Calculated maximum zone-centre phonon frequency without LO shift, band gap and formation energy for crystals of space group Amm2

We calculated the maximum zone-centre phonon frequency without LO shift, band gap and formation energy of 6 crystals of space group Amm2 with rVV10, using the unnamed code. The table collects the results. Mean atomic mass comes straight from the formula, not from the calculations.

```json
[
  {"crystal": "InB2N3", "max. phonon at Γ, no LO shift (cm⁻¹)": 1387.6, "mean atomic mass (u)": 29.74, "band gap (eV)": 0.000, "formation energy (eV/atom)": -0.320},
  {"crystal": "In2ICl", "max. phonon at Γ, no LO shift (cm⁻¹)": 117.8, "mean atomic mass (u)": 98.00, "band gap (eV)": 1.029, "formation energy (eV/atom)": -0.877},
  {"crystal": "WMoS6", "max. phonon at Γ, no LO shift (cm⁻¹)": 517.1, "mean atomic mass (u)": 59.02, "band gap (eV)": 0.000, "formation energy (eV/atom)": -0.322},
  {"crystal": "WMoSe6", "max. phonon at Γ, no LO shift (cm⁻¹)": 333.7, "mean atomic mass (u)": 94.20, "band gap (eV)": 0.000, "formation energy (eV/atom)": 0.021},
  {"crystal": "Sn2AsBr", "max. phonon at Γ, no LO shift (cm⁻¹)": 181.6, "mean atomic mass (u)": 98.06, "band gap (eV)": 0.000, "formation energy (eV/atom)": -0.292},
  {"crystal": "Ag2ICl", "max. phonon at Γ, no LO shift (cm⁻¹)": 141.2, "mean atomic mass (u)": 94.52, "band gap (eV)": 0.000, "formation energy (eV/atom)": -0.460}
]
```

The formation energy ranges from -0.877 eV/atom for In2ICl up to 0.021 eV/atom for WMoSe6. Crystals with a higher formation energy mostly have a smaller band gap.